I calculated the density, formation energy and mean nearest-neighbour distance of 15 crystals that contain yttrium with MACE-MPA-0, using MACE, and the values are collected below. The mean atomic mass requires no calculation beyond the formula itself.

```
crystal            density (g/cm³)  formation energy (eV/atom)  mean nearest-neighbour distance (Å)  mean atomic mass (u)
YAuSb2 (P4/nmm)              9.052                     -0.6486                                 3.03                   132
La3Lu4YO12 (Pm)              8.070                     -3.7290                                 2.23                    70
Y2TaNbO8 (P1)                6.468                     -3.2571                                 2.04                    48
LaYAl2O6 (Imm2)              5.785                     -3.4445                                 2.00                    38
SrYGaO4 (I4mm)               5.691                     -2.8172                                 2.08                    44
KYHf2Se6 (Amm2)              5.506                     -1.2677                                 2.73                    96
LaY2ScO6 (P3m1)              5.479                     -3.5531                                 2.27                    46
Y2SeO2 (I4/mmm)              5.350                     -3.1442                                 2.45                    58
Y4PIO4 (C2/m)                5.127                     -2.9254                                 2.39                    58
LaY7H8O8 (P4mm)              4.810                     -2.3839                                 2.29                    37
LaYSc2O6 (P-3m1)             4.726                     -3.6500                                 2.13                    41
Y2Te2Se (P-6m2)              4.644                     -1.4079                                 2.97                   102
YAsO4 (I4_1/amd)             4.594                     -2.5392                                 1.82                    38
YSc2TiO6 (P4/mmm)            4.172                     -2.6922                                 2.16                    32
LiY2Si2 (P4/mbm)             3.759                     -0.6892                                 2.70                    48
```

In general, where the mean atomic mass is higher, the mean nearest-neighbour distance tends to be larger too. An exception to this tendency: Y2TaNbO8 has a mean atomic mass of 48 u, above the 37 u of LaY7H8O8, but its mean nearest-neighbour distance (2.04 Å) is smaller than that of LaY7H8O8 (2.29 Å). I also see the tendency broken for La3Lu4YO12 against LiY2Si2. With 70 u, La3Lu4YO12 has a higher mean atomic mass than LiY2Si2 (48 u), while its mean nearest-neighbour distance (2.23 Å) is smaller than that of LiY2Si2 (2.70 Å). The largest mean nearest-neighbour distance I found is that of YAuSb2 (3.03 Å). The smallest mean nearest-neighbour distance is that of YAsO4 (1.82 Å).